## Table of surface energy, band gap and mean nearest-neighbour distance: films with (010) faces that contain nitrogen

Here you will find 10 films with (010) faces that contain nitrogen together with their surface energy, band gap and mean nearest-neighbour distance. Every value comes from an LDA calculation run in CP2K.

```
crystal,crystal structure,film,surface energy (J/m²),band gap (eV),mean nearest-neighbour distance (Å)
Ti4CN3(010),C2/m,4.5 Å,3.708,0.00,2.037
CdSiN2(010),Pna2_1,10.0 Å,2.122,1.58,1.824
Ge2SnN4(010),P2_1/m,6.4 Å,2.032,0.68,1.791
AlB2N3(010),Cm,6.6 Å,1.725,2.32,1.519
ScTiN2(010),Pmmn,6.6 Å,1.602,0.00,2.081
YSc2N3(010),Immm,9.3 Å,1.355,0.00,2.197
AlGa2N3(010),Immm,8.3 Å,1.304,0.77,2.041
Sc2InN3(010),Immm,4.5 Å,1.227,1.39,2.167
Ga3AsN2(010),Cmc2_1,8.9 Å,1.191,1.22,1.974
NaNO2(010),Imm2,8.1 Å,0.540,1.72,1.525
```

Of the crystals in the table, 3 contain scandium. Their mean band gap is 0.46 eV, while the rest average 1.18 eV. Looking at mean nearest-neighbour distance and band gap side by side, most crystals with a larger mean nearest-neighbour distance show a smaller band gap. The trend does not hold for Sc2InN3(010) and Ti4CN3(010). Sc2InN3(010) has a larger mean nearest-neighbour distance than Ti4CN3(010) (2.167 Å and 2.037 Å). Its band gap of 1.39 eV is still larger than the 0.00 eV of Ti4CN3(010).